**Films with (010) faces: ionisation energy, minimum direct gap, electron affinity and surface energy**

In the table, 10 films with (010) faces are given with their ionisation energy, minimum direct gap, electron affinity and surface energy, which were obtained from PBE calculations in VASP.

```
crystal          crystal structure    film  ionisation energy (eV)  minimum direct gap (eV)  electron affinity (eV)  surface energy (J/m²)
Al2O3(010)                    Pnnm   9.7 Å                    7.41                      3.2                     4.2                    1.6
CaF2(010)                   Pmc2_1   4.2 Å                    8.62                      6.0                     2.6                    0.5
Cd4Te3Se(010)                   Cm   4.6 Å                    5.64                      2.2                     3.5                    0.2
Mg3Zn2O5(010)                 Immm   4.3 Å                    5.21                      2.2                     3.0                    0.8
GaIn3N4(010)                    Cm   3.5 Å                    5.38                      1.4                     4.2                    1.0
Zn5Te2SeS2(010)               Imm2   6.2 Å                    5.11                      1.4                     3.8                    0.3
AlGaInAs3(010)                Imm2  10.4 Å                    4.96                      0.9                     4.2                    0.6
Y2O3(010)                     Pbcn   8.7 Å                    5.30                      2.7                     2.6                    1.4
TlAgSe(010)                   Pnma   7.0 Å                    4.74                      1.1                     3.6                    0.2
ZrHfO4(010)                 P2_1/c   9.8 Å                    7.62                      4.0                     3.6                    1.1
```

Crystals with a larger minimum direct gap tend to have a higher ionisation energy as well. Mg3Zn2O5(010) and GaIn3N4(010) go against this. Although the minimum direct gap of Mg3Zn2O5(010) (2.2 eV) is larger than that of GaIn3N4(010) (1.4 eV), a lower ionisation energy is obtained for Mg3Zn2O5(010): 5.21 eV against 5.38 eV.

The 3 crystals that contain selenium have a mean ionisation energy of 5.16 eV, the others one of 6.36 eV. For CaF2(010), an ionisation energy of 8.62 eV is calculated, which is the highest in the table. The lowest ionisation energy is that of TlAgSe(010), 4.74 eV.